### Table of maximum gap near the Fermi level and maximum atomic spin moment for gallium-doped crystals

For 6 gallium-doped crystals, we calculated the maximum gap near the Fermi level and maximum atomic spin moment with SCAN in VASP 6.6.1, and the results are listed in the table. Before these calculations, the structures had been relaxed with r2SCAN, which is not the method used for the values here.

| crystal | crystal structure | defect | max. gap near the Fermi level (eV) | max. spin moment of an atom (μB) |
|---|---|---|---|---|
| Mg2SiO4 | Cmc2_1 | Ga-doped, cell of 42 atoms | 5.3 | 0.1 |
| SnSiO4 | C222_1 | Ga-doped, cell of 24 atoms | 3.5 | 0.1 |
| SiCO4 | P2_1 | Ga-doped, cell of 24 atoms | 5.1 | 0.5 |
| ScTaSi2O8 | I-4m2 | Ga-doped, cell of 36 atoms | 3.8 | 0.1 |
| Na2CdSiO4 | C222_1 | Ga-doped, cell of 32 atoms | 2.7 | 0.2 |
| BeO | P4_2/mnm | Ga-doped, cell of 32 atoms | 4.9 | 0.4 |

Knowing the maximum atomic spin moment of a crystal here tells you little about its maximum gap near the Fermi level.